We calculated the formation energy, mean nearest-neighbour distance and Fermi velocity of 9 crystals that contain tungsten with rev-vdW-DF2 as implemented in CP2K 2026.2, and the table that follows reports the values obtained.

```
crystal  structure  formation energy (eV/atom)  mean nearest-neighbour distance (Å)  mean Fermi velocity (×10⁵ m/s)
WAs       wurtzite                      0.5182                                2.564                             3.3
WC        wurtzite                      0.3929                                1.976                             3.4
TiTaW2        Cmm2                      0.0043                                2.731                             3.6
WN          I4/mmm                     -0.3184                                2.082                             3.8
WAs         I4_1md                      0.2500                                2.572                             4.0
ZrWS2         Pmm2                     -0.9262                                2.532                             4.7
Nb2W        I4/mmm                     -0.0178                                2.794                             5.4
TaNbW2        Cmm2                     -0.0354                                2.745                             5.8
TaW2Mo       F-43m                     -0.1107                                2.762                             7.5
```

A general tendency emerges from the data, in that a higher Fermi velocity is usually found in crystals with a larger mean nearest-neighbour distance. One pair that departs from this trend is TiTaW2 and ZrWS2. Although the mean nearest-neighbour distance of TiTaW2 is larger (2.731 Å compared with 2.532 Å), its Fermi velocity of 3.6 ×10⁵ m/s is lower than the 4.7 ×10⁵ m/s found for ZrWS2. Of all the crystals listed, TaW2Mo shows the highest Fermi velocity (7.5 ×10⁵ m/s) and WAs (wurtzite) the lowest (3.3 ×10⁵ m/s). Splitting the table into the 3 crystals that contain tantalum and the rest, we obtain mean Fermi velocity values of 5.6 ×10⁵ m/s and 4.1 ×10⁵ m/s, respectively.